### Overview of band gaps for crystals of space group P1

I've put the band gaps of 12 crystals of space group P1 into the table below. The figures come from PBEsol calculations run in the unnamed plane-wave code. The mean atomic masses come straight from the chemical formulae rather than from the calculations.

\begin{tabular}{lrr}
\hline
crystal & band gap (eV) & mean atomic mass (u) \\
\hline
La2AuPt3SiSn3 & 0.00 & 144.4 \\
GaAg2BTe3Se & 0.69 & 94.8 \\
Ge4Sn2TeSe5 & 0.20 & 87.5 \\
AlGa2In3As6 & 0.16 & 80.0 \\
Al2GaIn3As4P2 & 0.66 & 69.1 \\
Al3Ga2InAs6 & 0.95 & 65.4 \\
GeSn3Se2S6 & 1.61 & 64.9 \\
Ta5NbO15 & 2.92 & 58.9 \\
ScGaSiGeO7 & 3.86 & 29.8 \\
MgZn3Si4N8 & 3.42 & 27.8 \\
Si3SnO8 & 3.66 & 27.6 \\
SiO2 & 5.76 & 20.0 \\
\hline
\end{tabular}

If you compare two crystals, the one with the higher mean atomic mass usually has the smaller band gap. GaAg2BTe3Se goes against this: its mean atomic mass is higher than that of AlGa2In3As6 (94.8 u against 80.0 u), yet its band gap is larger (0.69 eV against 0.16 eV). The band gap is largest for SiO2, at 5.76 eV, and smallest for La2AuPt3SiSn3, at 0.00 eV. Band gaps calculated with PBEsol are usually smaller than measured ones.